**Net spin moment per atom and volume per atom across crystals that contain iron**

This section reports the net spin moment per atom and volume per atom of 10 crystals that contain iron. The values were computed at the PBE level using the unnamed code.

```json
[
  {"crystal": "Fe4NiPtB6 (C2/m)", "net moment per atom (μB)": 0.237, "volume per atom (Å³)": 8.4},
  {"crystal": "Mn2FeO3 (P-3m1)", "net moment per atom (μB)": 0.000, "volume per atom (Å³)": 10.6},
  {"crystal": "MnFe4Co6Ni5 (Fmmm)", "net moment per atom (μB)": 1.629, "volume per atom (Å³)": 11.2},
  {"crystal": "Fe3Ge (Cu3Au type)", "net moment per atom (μB)": 1.595, "volume per atom (Å³)": 12.0},
  {"crystal": "Mn2Fe2Ni5Pt (P4mm)", "net moment per atom (μB)": 1.593, "volume per atom (Å³)": 12.2},
  {"crystal": "Mn2Fe4CoPt (P4/mmm)", "net moment per atom (μB)": 2.175, "volume per atom (Å³)": 12.3},
  {"crystal": "FeCoNiPt (R3m)", "net moment per atom (μB)": 1.341, "volume per atom (Å³)": 12.7},
  {"crystal": "MnFePd (I4mm)", "net moment per atom (μB)": 0.000, "volume per atom (Å³)": 13.1},
  {"crystal": "Nb2MnFe (P4/mmm)", "net moment per atom (μB)": 0.213, "volume per atom (Å³)": 14.4},
  {"crystal": "FeCo2Au4 (R-3m)", "net moment per atom (μB)": 0.934, "volume per atom (Å³)": 15.5}
]
```

The net spin moment per atom and the volume per atom appear to vary independently of each other within this set. The volume per atom ranges from 8.4 Å³ for Fe4NiPtB6 to 15.5 Å³ for FeCo2Au4.